Listed below are 9 crystals that contain hafnium and their formation energy and volume per atom, each computed in MACE with MACE-MPA-0.

```
crystal             formation energy (eV/atom)  volume per atom (Å³)
HfSn2O6 (P-3m1)                        −2.2747                 10.98
Hf2SiGeO8 (I-4m2)                      −3.0623                 11.44
Ce3HfO8 (P4/mmm)                       −3.5952                 12.87
SrSc2HfO6 (P4/mmm)                     −2.9947                 12.93
HfCdO3 (R3c)                           −2.6873                 13.03
Hf4Cr2BN (P-3m1)                       −0.2728                 15.84
Hf3NiSi4 (Pm)                          −0.5886                 16.09
HfMoGe2 (Immm)                         −0.1814                 17.14
Hf2SnC (P6_3/mmc)                      −0.8275                 17.44
```

The formation energies range from −3.5952 eV/atom for Ce3HfO8 to −0.1814 eV/atom for HfMoGe2. The volumes per atom roughly follow the formation energies, with the larger volumes per atom found mostly among the crystals of higher formation energy. A counterexample is HfSn2O6, whose formation energy (−2.2747 eV/atom) is higher than that of Ce3HfO8 (−3.5952 eV/atom) but whose volume per atom (10.98 Å³) is smaller than the value for Ce3HfO8 (12.87 Å³). For Hf4Cr2BN and Hf2SnC, the tendency is not followed either. Hf4Cr2BN is found to have the higher formation energy of the two (−0.2728 eV/atom and −0.8275 eV/atom, respectively), whereas the volume per atom calculated for Hf4Cr2BN (15.84 Å³) is smaller than that calculated for Hf2SnC (17.44 Å³). The mean formation energy is −2.9228 eV/atom among the 5 crystals that contain oxygen and −0.4676 eV/atom among those that do not.